## Crystals that contain nitrogen: elastic constant C44 and elastic constant C12

Below are elastic constant C44 and elastic constant C12 for 17 crystals that contain nitrogen. The values come from MACE-MPA-0 calculations run in MACE.

| crystal | C44 (GPa) | C12 (GPa) |
|---|---|---|
| ZrNb2CN2 (P-3m1) | 146.62 | 187 |
| TaW2N3 (P-62c) | 135.80 | 370 |
| ZrHfWN3 (P3m1) | 127.75 | 208 |
| ZrWN2 (P-3m1) | 115.00 | 191 |
| TaAlN2 (P-3m1) | 106.26 | 172 |
| Ta2VN3 (P-62m) | 97.16 | 418 |
| Hf2Mo2CN3 (P3m1) | 87.88 | 174 |
| ScZn2PN4 (I-4) | 84.15 | 120 |
| Zr3HfV2N6 (P-3m1) | 80.28 | 115 |
| Hf2Ti3CrN6 (P-6) | 76.69 | 201 |
| ZrCrN2 (P4/mmm) | 72.83 | 171 |
| GaFe3N (Pm-3m) | 70.04 | 125 |
| B5SbN6 (P3m1) | 41.91 | 161 |
| Ga5P4N (R3m) | 37.20 | 59 |
| Ga2AsN (P3m1) | 31.62 | 55 |
| AlGa7As6N2 (R3m) | 30.29 | 61 |
| RbScNiN2 (P-4m2) | 5.68 | 88 |

ZrNb2CN2 has the highest elastic constant C44 in the table, 146.62 GPa. RbScNiN2 has the lowest, 5.68 GPa. Sorting by elastic constant C12 brings out a trend. A higher elastic constant C12 generally means a higher elastic constant C44. Against the trend, Ta2VN3 has a higher elastic constant C12 than ZrNb2CN2, 418 GPa against 187 GPa, and an elastic constant C44 that is lower, 97.16 GPa against 146.62 GPa. Also against the tendency: Hf2Ti3CrN6 has a higher elastic constant C12 than TaAlN2 (201 GPa and 172 GPa), while its elastic constant C44 is lower (76.69 GPa and 106.26 GPa). Such calculations leave open whether all of these crystals can be made. Some of them exist only on paper.